Listed here are 8 crystals that contain tin with their effective hole mass and minimum direct gap, each obtained from a PBE calculation in CP2K. Relaxation of the structures had been done with PBEsol before this step. Whether each of these crystals can actually be made is not shown by such calculations. Some of them exist only on paper.

```
crystal     structure  hole mass (mₑ)  minimum direct gap (eV)
Al2SnO5          Pnma             4.3                    2.735
HfSn3O8          P2/m             1.6                    1.500
Ba3Zr2SnO9     P4/mmm             1.2                    2.875
Hf2SnO6         P-3m1             0.9                    3.228
Sn2PClO4         Ama2             0.7                    2.628
Ti2SnPb3O9         Cm             0.6                    2.507
Si5SnC6            Pm             0.6                    1.297
SnSiO3            R-3             0.4                    3.081
```

The largest effective hole mass in the table belongs to Al2SnO5, at 4.3 mₑ, and the smallest to SnSiO3, at 0.4 mₑ. As far as this table goes, knowing the minimum direct gap says little about the effective hole mass.